**Crystals that contain scandium, computed volume per atom and Young's modulus**

Below are the volume per atom and Young's modulus of 10 crystals that contain scandium, each obtained from a PET-OMAD-S calculation in UPET 0.3.1.

```json
[
  {"crystal": "Sc3GaInN5", "structure": "Cm", "volume per atom (Å³)": 11.116, "Young's modulus (GPa)": 291},
  {"crystal": "Sc3AlGa2N6", "structure": "C2/m", "volume per atom (Å³)": 10.094, "Young's modulus (GPa)": 299},
  {"crystal": "ScTaNb2Re2", "structure": "Imm2", "volume per atom (Å³)": 17.585, "Young's modulus (GPa)": 163},
  {"crystal": "LaScAs2", "structure": "P4/mmm", "volume per atom (Å³)": 24.933, "Young's modulus (GPa)": 74},
  {"crystal": "Sc2SnTe4", "structure": "I-4m2", "volume per atom (Å³)": 29.892, "Young's modulus (GPa)": 69},
  {"crystal": "ScAlInN3", "structure": "Cc", "volume per atom (Å³)": 13.153, "Young's modulus (GPa)": 163},
  {"crystal": "Sc2BiSbS4", "structure": "C2", "volume per atom (Å³)": 23.364, "Young's modulus (GPa)": 49},
  {"crystal": "ScGa2In3N6", "structure": "Cm", "volume per atom (Å³)": 13.868, "Young's modulus (GPa)": 152},
  {"crystal": "Sc2GeTe4", "structure": "Cmme", "volume per atom (Å³)": 27.936, "Young's modulus (GPa)": 74},
  {"crystal": "ScInN2", "structure": "C2", "volume per atom (Å³)": 11.884, "Young's modulus (GPa)": 263}
]
```

Sc2BiSbS4 sits at the bottom in Young's modulus with 49 GPa. Sc3AlGa2N6 sits at the top with 299 GPa. A higher Young's modulus mostly goes with a smaller volume per atom in this table. Compare Sc2GeTe4 and Sc2BiSbS4: Young's modulus 74 GPa against 49 GPa, volume per atom 27.936 Å³ against 23.364 Å³. Despite the higher Young's modulus, Sc2GeTe4 has the larger volume per atom.